## Results for films that contain silicon: minimum direct gap, electron affinity and mean nearest-neighbour distance

We calculated the minimum direct gap, electron affinity and mean nearest-neighbour distance of 12 films that contain silicon with PBE, using VASP 6.6.1, and collect the results here.

```
crystal	crystal structure	film	minimum direct gap (eV)	electron affinity (eV)	mean nearest-neighbour distance (Å)
SrCaSi(100)	Pnma	8.1 Å	0.178	2.04	3.12
ZnSiN2(11-20)	R-3m	7.1 Å	0.193	4.38	1.91
Cd2SiO4(010)	Pbam	14.6 Å	0.513	4.65	1.94
Si3Pb2C5(100)	C2	11.2 Å	1.002	3.09	1.92
TiSiO4(010)	Cmmm	12.7 Å	1.117	6.52	1.82
Si3Cl(111)	–	10 Å, H-capped, Cl at the surface	1.486	4.76	2.22
SiGeO4(010)	Cmmm	12.4 Å	2.182	5.62	1.81
MgSiN2(100)	Pna2_1	8.0 Å	2.185	2.67	1.77
Si4SeO7(110)	–	12 Å, Se at the surface	2.712	3.89	1.83
Y2Si2O7(110)	C2/m	5.4 Å	3.695	2.41	1.75
SiO2(001)	P4_12_12	12.4 Å	3.705	4.41	1.60
Si2CN4(100)	Aea2	8.3 Å	3.720	2.87	1.48
```

In this table, TiSiO4(010) has the largest electron affinity, at 6.52 eV, and SrCaSi(100) the smallest, at 2.04 eV. The electron affinity and the minimum direct gap do not show any clear connection across these crystals. The electron affinity of ZnSiN2(11-20) (4.38 eV) is close to that of SiO2(001) (4.41 eV), yet their minimum direct gap differs clearly, at 0.193 eV and 3.705 eV.